**Data set of density, volume per atom and formation energy for crystals of space group P-6m2**

For 17 crystals of space group P-6m2, the table reports the density, volume per atom and formation energy. These are calculated values: CP2K 2026.2 was used with PBE throughout.

| crystal | density (g/cm³) | volume per atom (Å³) | formation energy (eV/atom) |
|---|---|---|---|
| W5MoN6 | 14.80 | 10.28 | -0.2230 |
| RhRu5 | 12.14 | 13.86 | -0.0002 |
| WMo2N3 | 11.47 | 10.08 | -0.4115 |
| Nb2WCN2 | 10.43 | 10.87 | -0.6951 |
| NbCo6Mo | 9.52 | 11.83 | -0.0805 |
| ZrCo6PtGe5 | 9.45 | 13.56 | -0.1593 |
| ZrHfSO | 8.89 | 14.85 | -1.8470 |
| Ti2TaC3 | 6.94 | 12.47 | -0.6766 |
| ScAlBi2O6 | 6.83 | 14.25 | -1.9882 |
| NbVPC | 6.25 | 12.41 | -0.7779 |
| Ti2MoSiC2 | 5.61 | 12.02 | -0.6732 |
| AlGaIn2Se6 | 5.19 | 25.62 | -0.4813 |
| Ge3Sn | 5.15 | 27.14 | 0.0604 |
| Y4P2O3 | 4.67 | 18.41 | -2.4429 |
| ZrTiSi2 | 4.50 | 18.01 | -0.6849 |
| ScAl2P3 | 3.09 | 17.17 | -0.7256 |
| Mg3CdS4 | 2.82 | 23.09 | -1.1444 |

The largest volume per atom in the table belongs to Ge3Sn, at 27.14 Å³. The smallest belongs to WMo2N3, at 10.08 Å³. Crystals with a higher density mostly have a smaller volume per atom, though not in every case.

Compare RhRu5 with Ti2MoSiC2. Although RhRu5 has the higher density (12.14 g/cm³, against 5.61 g/cm³ for Ti2MoSiC2), its volume per atom of 13.86 Å³ is larger than the 12.02 Å³ of Ti2MoSiC2. RhRu5 is denser than Ti2MoSiC2 even though its volume per atom is larger. The reason is that its atoms are heavier on average, 101.4 u against 40.6 u. Likewise, AlGaIn2Se6 has a higher density than ScAl2P3 (5.19 g/cm³ and 3.09 g/cm³), yet the volume per atom of AlGaIn2Se6 (25.62 Å³) is larger than the volume per atom of ScAl2P3 (17.17 Å³). The heavier atoms of AlGaIn2Se6 account for its higher density. At 80.0 u on average against 32.0 u for ScAl2P3, they outweigh the effect of the larger volume per atom in AlGaIn2Se6. For the 3 crystals in the table that contain nitrogen, the volume per atom averages 10.41 Å³, while the remaining crystals average 16.76 Å³.